### Calculated mean nearest-neighbour distance and maximum atomic spin moment across crystals that contain tin

Using PBE+D3(BJ) in VASP, we calculated the mean nearest-neighbour distance and maximum atomic spin moment of 13 crystals that contain tin, and the results are listed below. Unlike the other columns, the mean atomic mass comes straight from the formula rather than from the calculations.

```
crystal       structure  mean atomic mass (u)  mean nearest-neighbour distance (Å)  max. spin moment of an atom (μB)
VSnSe2S2           C2/m                 65.29                                2.472                               0.9
VSn2Te3Se3         P3m1                100.90                                2.743                               1.5
Ti2VSnSe8         P-3m1                 74.76                                2.576                               1.2
TaRe2SnSe3S5       P3m1                 89.11                                2.497                               0.2
Cd3Cu2Sn3O8        P4mm                 59.28                                2.141                               0.1
VSn3Se2S6          P2/m                 63.11                                2.522                               0.8
VSnSe2S2          P-6m2                 65.29                                2.554                               0.9
VMo2SnS8          P-6m2                 51.50                                2.435                               0.8
Hf2VSnSe8         P-3m1                 96.53                                2.639                               1.4
CuSn3O4            Fmm2                 60.46                                2.061                               0.5
VSnSe4             P3m1                 80.92                                2.611                               1.3
CuSnO2             Imma                 53.56                                2.029                               0.4
NbVSn2S8           P2/m                 53.15                                2.489                               1.4
```

Of all entries, VSn2Te3Se3 has the largest maximum atomic spin moment at 1.5 μB, and Cd3Cu2Sn3O8 has the smallest maximum atomic spin moment at 0.1 μB. A larger mean nearest-neighbour distance mostly comes with a larger maximum atomic spin moment in this table, though not in every case.

Counterexample: TaRe2SnSe3S5, mean nearest-neighbour distance 2.497 Å, maximum atomic spin moment 0.2 μB, against VMo2SnS8, mean nearest-neighbour distance 2.435 Å, maximum atomic spin moment 0.8 μB. The mean nearest-neighbour distance is larger for TaRe2SnSe3S5, the maximum atomic spin moment smaller. The same happens with VSnSe2S2 (P-6m2) and NbVSn2S8: VSnSe2S2 (P-6m2) has a larger mean nearest-neighbour distance than NbVSn2S8 (2.554 Å vs. 2.489 Å) but a smaller maximum atomic spin moment (0.9 μB vs. 1.4 μB). The 9 crystals that contain vanadium have a mean maximum atomic spin moment of 1.1 μB. The rest average 0.3 μB.